# Computed transverse speed of sound and elastic constant C33 for crystals of four elements

Listed below are the transverse speed of sound and elastic constant C33 of 16 crystals of four elements, as calculated in SevenNet with SevenNet-l3i5.

```
crystal,structure,transverse speed of sound (km/s),C33 (GPa)
Ti2SnPb3O9,P4mm,1.627,48
Hf3Nb3Al2C4,P3m1,3.090,258
Lu2GaInO6,R3,2.806,211
AlGaCu2O4,P-3m1,3.399,509
Cs2AgPBr6,P4/mmm,1.643,28
NbAlWC,P-6m2,2.700,296
Ti2NbAs2C,P3m1,2.944,218
YTaSi2O8,I-4m2,4.018,454
BaCaZr2O6,P4/mmm,3.744,306
Al2CuAuO4,P-6m2,3.016,437
Ba2ZrHfO6,P4/mmm,3.640,298
BaCaHf2O6,P4/mmm,3.474,330
Hf3Nb3Al6C10,P-3m1,4.051,330
MgBeSi2As4,I-4,2.571,87
SrMnTeO6,P312,2.935,103
LiLaRu2O6,P4/mmm,2.281,232
```

On the whole, the elastic constant C33 is higher where the transverse speed of sound is higher. Compared with Al2CuAuO4, Ba2ZrHfO6 has the higher transverse speed of sound (3.640 km/s against 3.016 km/s) and nevertheless the lower elastic constant C33 (298 GPa against 437 GPa), contrary to the tendency. The mean transverse speed of sound is 3.619 km/s for the 3 crystals that contain barium and 2.852 km/s for those that do not. Among these crystals, the transverse speed of sound is highest for Hf3Nb3Al6C10 (4.051 km/s) and lowest for Ti2SnPb3O9 (1.627 km/s). Some of the crystals considered here exist only on paper, and calculations of this kind cannot reveal which of them can be made.